I ran rev-vdW-DF2 calculations in VASP 6.6.1 for 10 crystals of four elements and collected their effective hole mass and band gap in the table below.

```
crystal            hole mass (mₑ)  band gap (eV)
Ge8Te4Se3S (Pm)             0.274           0.32
Ge4Te2SeS (Cm)              0.314           0.41
Mo4Te2Se3S3 (Pm)            1.176           0.67
BaSn2PbF8 (C2/m)            2.598           3.94
YbGePCl (R3m)               0.768           1.14
Pb4TeSe2S (Cm)              0.198           0.59
GaInAsCl (R3m)              0.277           0.90
ZnPbNCl (P3m1)              1.184           1.35
W4TeSe6S (Cm)               0.988           0.83
MgPb5Se2S4 (Amm2)           0.343           0.69
```

On the whole, the band gap is larger where the effective hole mass is larger. Mo4Te2Se3S3 and GaInAsCl go against this. Mo4Te2Se3S3 has the larger effective hole mass of the two, 1.176 mₑ compared with 0.277 mₑ, but its band gap, 0.67 eV, is smaller than the 0.90 eV of GaInAsCl.

Whether every crystal here can actually be made is not something these calculations show. Some are only known on paper.